### A table of gap between filled and empty levels and defect formation energy for point defects in crystals that contain selenium

For 8 point defects in crystals that contain selenium, the table gives the gap between filled and empty levels and defect formation energy. These are calculated values, obtained with r2SCAN+D3(BJ) in GPAW 26.7.0.

```
crystal     crystal structure                                                      defect  gap between filled and empty levels (eV)  defect formation energy (eV)
ZrHfSe2S2                  Pm  S-on-Se antisite (next to 2 Hf and 1 Zr), cell of 24 atoms                                     1.007                          -0.5
W2SeS3                  P-3m1            Se-on-S antisite (site 2 of 3), cell of 36 atoms                                     0.936                           0.6
Ga2TeSe                P6_3mc                         Se-on-Te antisite, cell of 32 atoms                                     0.890                          -0.6
W2TeSe2S                 P3m1                                Te vacancy, cell of 23 atoms                                     0.654                           1.9
In2TeSe                   R3m                         Se-on-Te antisite, cell of 28 atoms                                     0.567                          -0.5
AlPSe4                   I222                          Se-on-P antisite, cell of 36 atoms                                     0.341                           2.4
Mo4Te3SeS4                 Pm                  Te vacancy (site 3 of 3), cell of 23 atoms                                     0.146                           2.4
Mo4Se7S                  P3m1           Se-on-Mo antisite (site 4 of 4), cell of 36 atoms                                     0.000                           5.5
```

In general, crystals with a higher defect formation energy have a smaller gap between filled and empty levels, although the relation is only approximate. The trend does not hold for the S-on-Se antisite in ZrHfSe2S2 and the Se-on-Te antisite in Ga2TeSe. With -0.5 eV against -0.6 eV, the S-on-Se antisite in ZrHfSe2S2 has the higher defect formation energy, and still its gap between filled and empty levels, at 1.007 eV, is larger than that of the Se-on-Te antisite in Ga2TeSe, at 0.890 eV. Of all the crystals listed, the S-on-Se antisite in ZrHfSe2S2 has the largest gap between filled and empty levels (1.007 eV) and the Se-on-Mo antisite in Mo4Se7S the smallest (0.000 eV). All defects here are neutral. Their energies refer to atoms exchanged with the pure elements.